Lattice parameter a, bulk modulus and density of states near the Fermi level of crystals with the rock-salt structure

CP2K 2026.2 calculations at the LDA level supplied the lattice parameter a, bulk modulus and density of states near the Fermi level of the 12 crystals with the rock-salt structure collected here.

\begin{tabular}{lrrr}
\hline
crystal & a (Å) & bulk modulus (GPa) & DOS within 0.2 eV of the Fermi level (states/eV per atom) \\
\hline
YBi & 6.1616 & 63 & 0.146 \\
VB & 4.2083 & 263 & 0.259 \\
YS & 5.4014 & 114 & 0.415 \\
SnC & 4.6972 & 153 & 0.419 \\
SiGe & 5.1437 & 94 & 0.423 \\
YSe & 5.6338 & 96 & 0.459 \\
LaS & 5.7878 & 97 & 0.461 \\
GaAs & 5.2726 & 87 & 0.530 \\
AlSb & 5.6565 & 70 & 0.556 \\
LaTe & 6.3670 & 67 & 0.564 \\
ZrS & 5.1207 & 160 & 0.594 \\
SbTe & 6.2299 & 59 & 0.640 \\
\hline
\end{tabular}

Across the table, lattice parameters a run from 4.2083 Å for VB to 6.3670 Å for LaTe. A higher bulk modulus generally goes with a smaller lattice parameter a here, although individual crystals may not follow it. The rule does not hold for every pair. LaS has a higher bulk modulus than GaAs (97 GPa against 87 GPa), yet a larger lattice parameter a (5.7878 Å against 5.2726 Å).